## Calculated minimum direct gaps of crystals that contain sulfur

Take 9 crystals that contain sulfur. Their minimum direct gaps, as listed below, were obtained from HSE06 calculations in VASP 6.6.1. One point on the geometry. The structures come from an earlier relaxation with PBE. Keep in mind that the mean atomic mass is not computed. It is fixed by the formula.

| crystal | minimum direct gap (eV) | mean atomic mass (u) |
|---|---|---|
| Li2S (antifluorite) | 5.32 | 15.31 |
| MgS (P6_3mc) | 4.45 | 28.18 |
| MgCdS2 (P3m1) | 2.98 | 50.21 |
| KScTeS (R3m) | 2.29 | 60.93 |
| CdS (zinc blende) | 2.08 | 72.23 |
| Zn2Cd2SeS3 (Pm) | 1.95 | 66.34 |
| CdHgS2 (P-4m2) | 1.16 | 94.28 |
| Be2HgTe2S (P3m1) | 0.53 | 84.31 |
| InCuSeS (R3m) | 0.32 | 72.35 |

In the table, Li2S has the largest minimum direct gap. That value is 5.32 eV. At the other end sits InCuSeS, with 0.32 eV. The mean atomic mass and the minimum direct gap tend to go opposite ways. A higher mean atomic mass usually comes with a smaller minimum direct gap. There can be exceptions. Not every pair follows this. For CdHgS2, the mean atomic mass is 94.28 u, above the 72.35 u of InCuSeS. But the minimum direct gap of CdHgS2 is 1.16 eV, which is larger than the 0.32 eV of InCuSeS.

Whether all of these crystals can be made is a separate question. Calculations like these do not answer it. Some of the crystals exist only on paper.